## Band gap, ionisation energy and electron affinity of films that contain aluminium

So what we're looking at is band gap, ionisation energy and electron affinity for 12 films that contain aluminium, all calculated with LDA in VASP. We took the structures as relaxed with PBE and then ran the calculations on them.

| crystal | crystal structure | film | band gap (eV) | ionisation energy (eV) | electron affinity (eV) |
|---|---|---|---|---|---|
| AlH3(010) | Pnnm | 11.1 Å | 2.563 | 6.3 | 3.7 |
| KAlMo2O8(10-10) | P-3m1 | 9.7 Å | 0.587 | 6.7 | 6.1 |
| Al2AsP(11-20) | R3m | 4.0 Å | 2.038 | 6.0 | 4.0 |
| Al2SeS(100) | Pmn2_1 | 11.2 Å | 1.143 | 5.4 | 4.3 |
| CsAlBr4(100) | Pnma | 12.6 Å | 4.101 | 7.0 | 2.9 |
| AlGaO3(100) | C2/m | 11.9 Å | 2.995 | 7.5 | 4.5 |
| GaAlN2(11-20) | P3m1 | 9.5 Å | 2.173 | 6.1 | 3.9 |
| AlAs(110) | zinc blende | 6.1 Å | 0.311 | 5.6 | 5.3 |
| AlN(110) | zinc blende | 12.4 Å | 2.643 | 5.9 | 3.3 |
| AlBAs2(11-20) | R3m | 16.7 Å | 0.223 | 4.9 | 4.6 |
| Al2CS(11-20) | P3m1 | 3.5 Å | 1.726 | 5.5 | 3.8 |
| AlGaSbAs(11-20) | P3m1 | 4.2 Å | 1.563 | 5.6 | 4.0 |

There's a tendency here. Where the band gap is larger, the ionisation energy is usually higher as well. Against the trend, AlN(110) has a larger band gap than KAlMo2O8(10-10), 2.643 eV against 0.587 eV, and an ionisation energy that is lower, 5.9 eV against 6.7 eV. Another case of the same kind is Al2SeS(100) next to AlAs(110). Here Al2SeS(100) sits at 1.143 eV in band gap and AlAs(110) at 0.311 eV, so Al2SeS(100) is the one whose band gap is larger. Even so, Al2SeS(100) has an ionisation energy of 5.4 eV, which is lower than the 5.6 eV of AlAs(110). For the ionisation energy, the 4 crystals that contain arsenic give a mean of 5.5 eV, and all the others a mean of 6.3 eV.